### Computed substitution energy and distance to the site's neighbours of point defects in crystals that contain indium

This page collects 14 point defects in crystals that contain indium together with their substitution energy and distance to the site's neighbours, which we calculated with SevenNet-l3i5 using SevenNet 0.13.0.

| crystal | crystal structure | defect | substitution energy (eV) | mean distance to neighbours (Å) |
|---|---|---|---|---|
| Zr2InC | P6_3/mmc | N-doped, cell of 32 atoms | -1.51 | 2.2932 |
| AlInAs2 | P-4m2 | Mg-doped, cell of 32 atoms | -0.72 | 2.6084 |
| CaIn2Si2 | Cmm2 | Ge-doped, cell of 30 atoms | -0.60 | 2.8059 |
| ScZnInO4 | R3m | Ga-doped, cell of 28 atoms | -0.31 | 1.9244 |
| Sc9ZrIn2 | P4/mmm | Hf-doped, cell of 24 atoms | 0.02 | 3.2240 |
| In2Bi2Sb2Te9 | – | Cd-doped, sheet, cell of 30 atoms | 0.05 | 3.1018 |
| AlGa3InSb5 | R3m | Sn-doped, cell of 30 atoms | 0.29 | 2.7775 |
| GaIn3P4 | Amm2 | Sn-doped, cell of 32 atoms | 0.70 | 2.5895 |
| TaInS2 | P-6m2 | Br-doped, cell of 36 atoms | 0.78 | 2.6219 |
| InSb | zinc blende | Rh-doped, cell of 32 atoms | 0.85 | 2.5790 |
| GaInSeS | – | As-doped, sheet, cell of 36 atoms | 0.97 | 2.4877 |
| InN | zinc blende | Ge-doped, cell of 32 atoms | 2.01 | 2.5104 |
| Sc2InN3 | Immm | C-doped, cell of 30 atoms | 2.42 | 2.2980 |
| Sc5InN6 | P-3m1 | Si-doped, cell of 36 atoms | 4.92 | 2.4959 |

Si-doped Sc5InN6 shows the highest substitution energy in this set, 4.92 eV, and N-doped Zr2InC the lowest, -1.51 eV. In this table the substitution energy and the distance to the site's neighbours show no clear relation to each other. If we separate out the 3 crystals that contain nitrogen, their mean substitution energy is 3.12 eV, against 0.05 eV for the remainder of the table. Each defect is neutral, and its energy is computed for atoms exchanged with the pure elements.